## Calculated mean nearest-neighbour distance and Young's modulus of crystals of two elements

For 13 crystals of two elements, the mean nearest-neighbour distance and Young's modulus were calculated with PBEsol, using GPAW. The results are given in the following table.

| crystal | mean nearest-neighbour distance (Å) | Young's modulus (GPa) |
|---|---|---|
| SiC (zinc blende) | 1.8899 | 434.9 |
| Ta2C (CdI2 type) | 2.1802 | 380.3 |
| VH2 (fluorite) | 1.8084 | 244.9 |
| WSi (Cmmm) | 2.5392 | 228.4 |
| ZrS (rock salt) | 2.5805 | 166.4 |
| Al7Ru (Cmmm) | 2.7298 | 108.0 |
| YCu (CsCl type) | 2.9693 | 99.1 |
| SiSn (R-3m) | 2.4702 | 93.7 |
| LuBi (rock salt) | 3.0654 | 88.5 |
| MnAl2 (fluorite) | 2.5342 | 80.5 |
| GePb (wurtzite) | 2.7244 | 52.7 |
| Ga2Te5 (I4/m) | 2.7033 | 46.4 |
| CsBa3 (Fm-3m) | 4.3945 | 6.9 |

On the whole, the Young's modulus decreased as the mean nearest-neighbour distance increased, so that crystals with a larger mean nearest-neighbour distance mostly had a lower Young's modulus. A comparison of Al7Ru and MnAl2 gave a contrary result: Al7Ru had a larger mean nearest-neighbour distance (2.7298 Å, against 2.5342 Å for MnAl2), but its Young's modulus was higher (108.0 GPa, against 80.5 GPa). Separating the 3 crystals that contain silicon from the others gave a mean Young's modulus of 252.3 GPa for the former and 127.4 GPa for the latter. The highest Young's modulus in the table was found for SiC (434.9 GPa), the lowest for CsBa3 (6.9 GPa).